Calculated bulk modulus, elastic constant C13, elastic constant C33 and mean nearest-neighbour distance of crystals of space group P4/mmm that contain oxygen

In this exercise we work with 6 crystals of space group P4/mmm that contain oxygen, whose bulk modulus, elastic constant C13, elastic constant C33 and mean nearest-neighbour distance were computed at the PBEsol level in VASP 6.6.1.

| crystal | bulk modulus (GPa) | C13 (GPa) | C33 (GPa) | mean nearest-neighbour distance (Å) |
|---|---|---|---|---|
| SrCaTi2O6 | 186.9 | 102 | 357.0 | 2.0942 |
| Ba2MnCrO6 | 184.0 | 132 | 285.4 | 2.1037 |
| Mg5HgO6 | 142.3 | 94 | 180.5 | 2.0850 |
| Ca3MgO4 | 120.3 | 63 | 238.0 | 2.2334 |
| NaPbO2 | 103.5 | 42 | 310.5 | 2.2690 |
| Rb2Hf2O5 | 95.8 | 47 | 107.9 | 2.2108 |

- At the top of the range stands SrCaTi2O6, with a bulk modulus of 186.9 GPa. At the bottom stands Rb2Hf2O5, with 95.8 GPa.
- If the rows are compared pairwise, the one with the higher elastic constant C13 usually also has the higher bulk modulus.
- Against the tendency, Ba2MnCrO6 combines a higher elastic constant C13 than SrCaTi2O6 (132 GPa against 102 GPa) with a bulk modulus that is lower (184.0 GPa against 186.9 GPa).